We run PBEsol calculations in VASP 6.6.1 on 16 point defects in crystals that contain indium and collect their maximum gap near the Fermi level and substitution energy in the table below.

| crystal | crystal structure | defect | max. gap near the Fermi level (eV) | substitution energy (eV) |
|---|---|---|---|---|
| InAlN2 | Cm | Si-doped, +1% biaxial strain in the (10-10) plane, cell of 32 atoms | 0.40 | 4.38 |
| AlInS3 | R32 | Ge-doped, cell of 30 atoms | 0.60 | 2.54 |
| Al2GaInN4 | Pm | Sn-doped, cell of 32 atoms | 1.46 | 2.40 |
| GaIn3O6 | R3 | Pb-doped, cell of 40 atoms | 0.74 | 2.12 |
| Al2InAsP2 | P3m1 | Si-doped, cell of 24 atoms | 0.72 | 2.03 |
| ScInSi2O7 | C2 | Sn-doped, cell of 44 atoms | 2.46 | 1.37 |
| AlInAs2 | P-4m2 | Pb-doped, cell of 32 atoms | 0.29 | 1.35 |
| Ga2InP3 | I-4m2 | Si-doped, cell of 30 atoms | 1.11 | 1.34 |
| GaInSe2 | – | Pb-doped, sheet, cell of 36 atoms | 0.88 | 1.28 |
| AlGa2In3P6 | C2 | Cd-doped, cell of 36 atoms | 1.13 | 1.02 |
| KInTe2 | I4/mcm | Zn-doped, cell of 32 atoms | 0.97 | 0.91 |
| Al2In3As5 | Cm | Te-doped, cell of 30 atoms | 0.31 | 0.76 |
| Ga4In2As5P | Pmm2 | Zn-doped, cell of 24 atoms | 0.22 | 0.68 |
| GaInS2 | Pmn2_1 | Cl-doped, cell of 32 atoms | 0.74 | 0.43 |
| InSb3Te6 | – | Cl-doped, sheet, cell of 20 atoms | 0.29 | −0.62 |
| Al2GaInO6 | Cm | Si-doped, cell of 40 atoms | 2.67 | −1.35 |

Sorting by substitution energy doesn't sort the crystals by maximum gap near the Fermi level in any clear way. Compare Sn-doped ScInSi2O7 and Pb-doped AlInAs2. Their substitution energy is nearly equal (1.37 eV and 1.35 eV), while their maximum gap near the Fermi level is clearly apart (2.46 eV and 0.29 eV).

Of all these crystals, Zn-doped Ga4In2As5P shows the smallest maximum gap near the Fermi level at 0.22 eV, while Si-doped Al2GaInO6 reaches 2.67 eV, the largest maximum gap near the Fermi level here. Among these crystals, 3 contain oxygen. Their maximum gap near the Fermi level averages 1.96 eV, compared with 0.70 eV for the others.